# Films that contain caesium: ionisation energy, electron affinity and minimum direct gap

This table covers 6 films that contain caesium. Its columns hold the ionisation energy, electron affinity and minimum direct gap, which we obtain from PBEsol calculations in SIESTA. The calculations start from crystal structures that PBE has already relaxed.

| crystal | crystal structure | film | ionisation energy (eV) | electron affinity (eV) | minimum direct gap (eV) |
|---|---|---|---|---|---|
| CsKPtBr3Cl3(11-20) | R3m | 7.5 Å | 6.479 | 4.7 | 1.738 |
| Cs2PtI3Cl3(11-20) | R3m | 8.0 Å | 5.747 | 4.4 | 1.299 |
| CsNaAu2(110) | P4/mmm | 5.6 Å | 3.082 | 2.8 | 0.745 |
| CsGaS2(001) | C2/c | 11.0 Å | 4.974 | 2.2 | 2.762 |
| CsTlICl(110) | P4mm | 7.0 Å | 4.951 | 1.6 | 3.367 |
| CsMgCl3(11-20) | P6_3/mmc | 7.5 Å | 6.644 | 1.4 | 5.246 |

CsMgCl3(11-20) has the largest minimum direct gap in the table, 5.246 eV, and CsNaAu2(110) has the smallest minimum direct gap, 0.745 eV. Crystals with a larger electron affinity mostly have a smaller minimum direct gap. The tendency fails for CsKPtBr3Cl3(11-20) against CsNaAu2(110): the electron affinity of CsKPtBr3Cl3(11-20) is larger (4.7 eV versus 2.8 eV), and still its minimum direct gap is larger (1.738 eV versus 0.745 eV).